Calculations with HSE06 in the unnamed plane-wave code provide the volume per atom and net spin moment per atom of 11 crystals that contain manganese, which are set out in the table below.

| crystal | structure | volume per atom (Å³) | net moment per atom (μB) |
|---|---|---|---|
| La2MgMnO6 | R-3 | 11.56 | 0.3 |
| MnGaRu2 | Heusler | 13.38 | 0.0 |
| MnAlCu2 | Heusler | 13.60 | 1.0 |
| Mn2FeC6N6 | P-31m | 13.64 | 0.7 |
| MnO | wurtzite | 13.67 | 2.5 |
| MnCoAuGe | F-43m | 15.47 | 1.6 |
| MnCd2Re5Ge4 | Cmmm | 17.90 | 0.3 |
| SrMnF6 | Fm-3m | 18.69 | 0.4 |
| MnCu2SiS4 | Pmn2_1 | 18.89 | 0.6 |
| MnRu5Sn6 | C2/m | 19.58 | 0.6 |
| MnCd3Te4 | P-43m | 34.63 | 0.6 |

Of all the crystals listed, MnCd3Te4 shows the largest volume per atom (34.63 Å³), while the smallest volume per atom belongs to La2MgMnO6 (11.56 Å³). In this table, the net spin moment per atom and the volume per atom do not appear to be related in any clear way.